Table contents: maximum gap near the Fermi level and defect formation energy of 9 lithium interstitials, from PBEsol calculations performed with the unnamed code.

```
crystal     crystal structure                             defect  max. gap near the Fermi level (eV)  defect formation energy (eV)
AgCl                rock salt  Li interstitial, cell of 33 atoms                                0.55                        −1.015
GeSnO4                   Cmmm  Li interstitial, cell of 25 atoms                                1.19                        −0.525
Y2Ti2O7                 Fd-3m  Li interstitial, cell of 45 atoms                                2.50                         0.207
Hf2InPt2Sb              I-42d  Li interstitial, cell of 25 atoms                                0.93                         0.420
LiHS                     Ama2  Li interstitial, cell of 49 atoms                                3.14                         0.731
ScAlBi2O6                  R3  Li interstitial, cell of 41 atoms                                2.66                         1.204
Mg5ZnO6                    Cm  Li interstitial, cell of 37 atoms                                2.57                         1.627
AlGa2N3                P6_3mc  Li interstitial, cell of 49 atoms                                2.32                         2.515
LiF                 rock salt  Li interstitial, cell of 55 atoms                                8.97                         5.083
```

The highest defect formation energy is found for the Li interstitial in LiF, the lowest defect formation energy for the Li interstitial in AgCl. Crystals with a higher defect formation energy tend to have a larger maximum gap near the Fermi level. The Li interstitial in AlGa2N3 deviates from this trend: its defect formation energy (2.515 eV) exceeds that of the Li interstitial in LiHS (0.731 eV), yet its maximum gap near the Fermi level (2.32 eV) is smaller than that of the Li interstitial in LiHS (3.14 eV).